# Calculated distance to the site's neighbours and change in volume per atom of point defects in crystals that contain silicon

Listed below are the calculated distance to the site's neighbours and change in volume per atom of 9 point defects in crystals that contain silicon. All values come from MS2 calculations carried out in VASP.

```
crystal   crystal structure                                                              defect  mean distance to neighbours (Å)  change in volume (%)
Si5Sn7                 P3m1                                                            14.3% Al                            2.653                 -3.11
CaSi                   Cmcm                                           Y-doped, cell of 32 atoms                            3.440                 -0.83
Si3Ge2Sn               P3m1  As-doped, +1% biaxial strain in the (0001) plane, cell of 24 atoms                            2.472                 -0.67
Si2Ge                  P3m1                                          Ga-doped, cell of 36 atoms                            2.400                 -0.15
SiGe4                 I-4m2                                          Bi-doped, cell of 50 atoms                            2.675                  1.36
CoNi3Si8               Pmmm                                          Cu-doped, cell of 24 atoms                            2.372                  1.62
CaCu2Si2             I4/mmm                                                              25% Ge                            2.435                  1.65
SiC                      Cm                                                            16.7% Sb                            2.110                  6.76
SiO2               P4_2/mnm                                           P-doped, cell of 24 atoms                            2.075                  9.17
```

The change in volume per atom ranges from -3.11 % for Si5Sn7 with 14.3% Al to 9.17 % for P-doped SiO2. Crystals with a larger distance to the site's neighbours tend to have a smaller change in volume per atom. The tendency does not hold for every pair. For Bi-doped SiGe4, the distance to the site's neighbours is larger than for As-doped Si3Ge2Sn (2.675 Å and 2.472 Å), but the change in volume per atom is larger (1.36 % and -0.67 %).